### Progress table: density, volume per atom and formation energy of crystals of space group I-4

In this round I calculated density, volume per atom and formation energy for 15 crystals of space group I-4 using UPET 0.3.1 with PET-MAD-S 1.6+D3(BJ), and I list the values here. Unlike the other columns, the mean atomic mass needs no calculation beyond the formula.

```
crystal     density (g/cm³)  volume per atom (Å³)  formation energy (eV/atom)  mean atomic mass (u)
VBS4                    2.6                20.072                       −0.59                  31.7
ZnAlBS4                 3.0                18.428                       −0.98                  33.1
Al5AsP4                 2.7                20.678                       −0.69                  33.4
AlGa4N5                 5.6                11.079                       −0.91                  37.6
AlAsS4                  2.7                23.404                       −0.61                  38.4
ZnAlGaS4                3.4                20.506                       −1.13                  41.5
GeSnS4                  3.5                25.248                       −0.50                  53.3
AlGaAg2S4               4.4                21.015                       −0.82                  55.1
MoSnS4                  3.5                27.493                       −0.41                  57.1
ZnAlBiS4                4.2                24.058                       −0.83                  61.4
AlGaAg2Se4              5.4                24.272                       −0.62                  78.5
ZnIn2Se4                5.4                26.746                       −0.75                  87.3
ZnSiPbSe4               5.1                28.484                       −0.51                  88.1
ZnSnPbSe4               5.5                30.650                       −0.48                 101.0
AlGaAg2Te4              5.7                30.151                       −0.37                 102.9
```

Of the crystals in the table, AlGaAg2Te4 has the highest formation energy (−0.37 eV/atom) and ZnAlGaS4 the lowest formation energy (−1.13 eV/atom). I see a general tendency for a larger volume per atom to go with a higher formation energy. The trend fails for ZnAlBiS4 and VBS4. ZnAlBiS4 leads in volume per atom, 24.058 Å³ to 20.072 Å³, and yet its formation energy of −0.83 eV/atom is lower than the −0.59 eV/atom of VBS4. The 3 crystals that contain tin have a mean formation energy of −0.46 eV/atom, while the others average −0.73 eV/atom.